A comparison of minimum direct gap and shear modulus across crystals of space group Pmmm

Using PBEsol in VASP 6.6.1, I worked out the minimum direct gap and shear modulus for 11 crystals of space group Pmmm, and these calculated values make up the table below.

```
crystal    minimum direct gap (eV)  shear modulus (GPa)
SiGeO4                         2.9               165.19
KNaTaNbO6                      1.9               115.85
Ti2SiSnO8                      1.3               111.23
CsPbIBrCl                      1.3                 8.65
Sc2AlInN4                      0.8               144.98
YSc2InN4                       0.7               118.09
YSc2GaN4                       0.5               115.85
Sc3GaN4                        0.4               140.89
Y3ScIn2N6                      0.4               115.69
YSc2AlN4                       0.2               139.18
Sc3AlN4                        0.2               163.66
```

No clear trend links the shear modulus to the minimum direct gap in this set of results. SiGeO4 comes out with the highest shear modulus in the table, 165.19 GPa, whilst CsPbIBrCl has the lowest shear modulus, 8.65 GPa. Going down the group in the series YSc2AlN4 139.18 GPa, YSc2GaN4 115.85 GPa, YSc2InN4 118.09 GPa, the shear modulus goes up at some steps and down at others. Averaged over the 3 crystals that contain aluminium, the shear modulus is 149.27 GPa, compared with 111.43 GPa for the rest.

The calculations say nothing about whether all these crystals can be made, and a number of them exist only on paper.